Table of band gap, density and formation energy: crystals that contain magnesium

The following table holds 9 crystals that contain magnesium together with their band gap, density and formation energy, all calculated by me with r2SCAN-L in VASP.

| crystal | band gap (eV) | density (g/cm³) | formation energy (eV/atom) |
|---|---|---|---|
| MgGeAs2 (I-42d) | 1.0 | 4.1 | -0.3358 |
| MgGeAsP (I2_12_12_1) | 1.5 | 3.6 | -0.3558 |
| MgGeP2 (I-42d) | 1.7 | 3.0 | -0.3846 |
| MgHgS2 (I-42d) | 1.5 | 4.9 | -0.8742 |
| Mg2ScCuS4 (I-42m) | 2.1 | 2.7 | -1.4301 |
| MgS (P6_3mc) | 4.0 | 2.1 | -1.5991 |
| MgS (wurtzite) | 4.0 | 2.1 | -1.6062 |
| MgZnO2 (P-4m2) | 2.2 | 4.3 | -2.1869 |
| Mg3CuO4 (Pm-3m) | 0.0 | 4.5 | -2.3506 |

I average the density separately: 3.0 g/cm³ for the 4 crystals that contain sulfur, and 3.9 g/cm³ for the rest. In most cases, the crystal with the larger band gap has the lower density. I note an exception in MgZnO2 and MgGeAsP: MgZnO2 has the larger band gap (2.2 eV, against 1.5 eV for MgGeAsP), while its density of 4.3 g/cm³ is higher than the 3.6 g/cm³ of MgGeAsP.